We ran r2SCAN+SOC calculations in the unnamed plane-wave code on 6 crystals of space group Cm that contain selenium, and what you see in the table are the resulting band gap, lattice parameter c and mean nearest-neighbour distance. The mean atomic mass is set by the formula alone, and the calculations don't enter into it.

| crystal | band gap (eV) | mean atomic mass (u) | c (Å) | mean nearest-neighbour distance (Å) |
|---|---|---|---|---|
| BeCu2SiSeS3 | 1.6 | 42.4 | 6.4723 | 2.1938 |
| ZnCu2SiSeS3 | 1.4 | 49.5 | 6.4939 | 2.2275 |
| CaCu2SiSeS3 | 1.8 | 46.3 | 6.1064 | 2.2642 |
| ZnCdSe2 | 1.3 | 83.9 | 7.2474 | 2.5068 |
| ZnHgSe2 | 0.3 | 106.0 | 7.2480 | 2.5100 |
| ZnCd2HgSe4 | 0.6 | 100.8 | 7.3634 | 2.5564 |

The lattice parameter c spans from 6.1064 Å for CaCu2SiSeS3 up to 7.3634 Å for ZnCd2HgSe4. A crystal with a larger lattice parameter c here usually has a smaller band gap, though it isn't a strict rule.

Not every crystal fits, though. ZnCd2HgSe4 has a lattice parameter c of 7.3634 Å against 7.2480 Å for ZnHgSe2, but its band gap, at 0.6 eV, is larger than the 0.3 eV of ZnHgSe2. Averaged over the 3 crystals that contain sulfur, the lattice parameter c is 6.3575 Å, while the others come to 7.2863 Å.